Calculated maximum shift of a host atom and outward shift of the neighbours of point defects in crystals that contain oxygen

The maximum shift of a host atom and outward shift of the neighbours given below for 12 point defects in crystals that contain oxygen were obtained from PET-MAD-S 1.6 calculations performed with UPET.

```
crystal	crystal structure	defect	max. shift of a host atom (Å)	mean outward shift of neighbours (Å)
SiGe3O8	C2/m	Si-on-Ge antisite (site 2 of 2), cell of 36 atoms	0.1	-0.07
ZrHf3O8	Pmm2	O vacancy (site 2 of 6), cell of 23 atoms	0.1	-0.07
CaCuO2	P4/mmm	Cu vacancy, cell of 31 atoms	0.1	0.11
KSrNbPO6	F-43m	Sr vacancy, cell of 39 atoms	0.2	0.02
Li2AgAuO2	Fmmm	Au vacancy, cell of 35 atoms	0.2	0.11
HfTiO4	P-42_1m	Ti-on-Hf antisite, cell of 24 atoms	0.2	-0.08
TiTaNbO6	C2/m	Nb-on-Ta antisite (site 1 of 2), cell of 36 atoms	0.2	0.02
PtMoO4	Cmmm	O vacancy (next to 1 Mo and 2 Pt), cell of 23 atoms	0.3	-0.06
IrMoO5	Amm2	Ir vacancy, +1.2% biaxial strain in the (001) plane, cell of 27 atoms	0.3	0.14
Ag3O4	P2_1/c	Ag vacancy (site 2 of 2), cell of 27 atoms	0.3	0.24
La2BiO2	I4/mmm	La vacancy, cell of 24 atoms	0.7	0.20
ZrTiO4	Pc	Zr vacancy, cell of 23 atoms	1.0	0.29
```

Across the table, the outward shift of the neighbours is largest for the Zr vacancy in ZrTiO4 (0.29 Å) and smallest for the Ti-on-Hf antisite in HfTiO4 (-0.08 Å). On the whole, the maximum shift of a host atom tends to be larger where the outward shift of the neighbours is larger. A comparison of the Cu vacancy in CaCuO2 and the Ti-on-Hf antisite in HfTiO4 runs against this tendency. The Cu vacancy in CaCuO2 has the larger outward shift of the neighbours of the two (0.11 Å against -0.08 Å), while its maximum shift of a host atom (0.1 Å) is smaller than that of the Ti-on-Hf antisite in HfTiO4 (0.2 Å).